**Crystals with the wurtzite structure, minimum optical phonon frequency, lattice parameter a and maximum zone-centre phonon frequency without LO shift**

The table lists minimum optical phonon frequency, lattice parameter a and maximum zone-centre phonon frequency without LO shift for 7 crystals with the wurtzite structure, all computed with SevenNet-0 in SevenNet.

```json
[
  {"crystal": "ZnTe", "min. optical phonon at Γ (cm⁻¹)": 43.45, "a (Å)": 4.3697, "max. phonon at Γ, no LO shift (cm⁻¹)": 156.03},
  {"crystal": "GaSb", "min. optical phonon at Γ (cm⁻¹)": 47.08, "a (Å)": 4.3917, "max. phonon at Γ, no LO shift (cm⁻¹)": 182.96},
  {"crystal": "InC", "min. optical phonon at Γ (cm⁻¹)": 50.75, "a (Å)": 3.6963, "max. phonon at Γ, no LO shift (cm⁻¹)": 458.54},
  {"crystal": "ZnSe", "min. optical phonon at Γ (cm⁻¹)": 57.24, "a (Å)": 4.0530, "max. phonon at Γ, no LO shift (cm⁻¹)": 195.50},
  {"crystal": "ZnS", "min. optical phonon at Γ (cm⁻¹)": 79.35, "a (Å)": 3.8502, "max. phonon at Γ, no LO shift (cm⁻¹)": 296.73},
  {"crystal": "ZnO", "min. optical phonon at Γ (cm⁻¹)": 92.94, "a (Å)": 3.2889, "max. phonon at Γ, no LO shift (cm⁻¹)": 515.00},
  {"crystal": "MgS", "min. optical phonon at Γ (cm⁻¹)": 95.22, "a (Å)": 4.0408, "max. phonon at Γ, no LO shift (cm⁻¹)": 308.86}
]
```

The lattice parameter a ranges from 3.2889 Å for ZnO to 4.3917 Å for GaSb. The lattice parameter a and the maximum zone-centre phonon frequency without LO shift tend to move in opposite directions: larger lattice parameter a, lower maximum zone-centre phonon frequency without LO shift. An exception: GaSb has a larger lattice parameter a than ZnTe (4.3917 Å, 4.3697 Å), and still its maximum zone-centre phonon frequency without LO shift is higher (182.96 cm⁻¹, 156.03 cm⁻¹). Down the group, the lattice parameter a goes up step by step (ZnO 3.2889 Å, ZnS 3.8502 Å, ZnSe 4.0530 Å, ZnTe 4.3697 Å).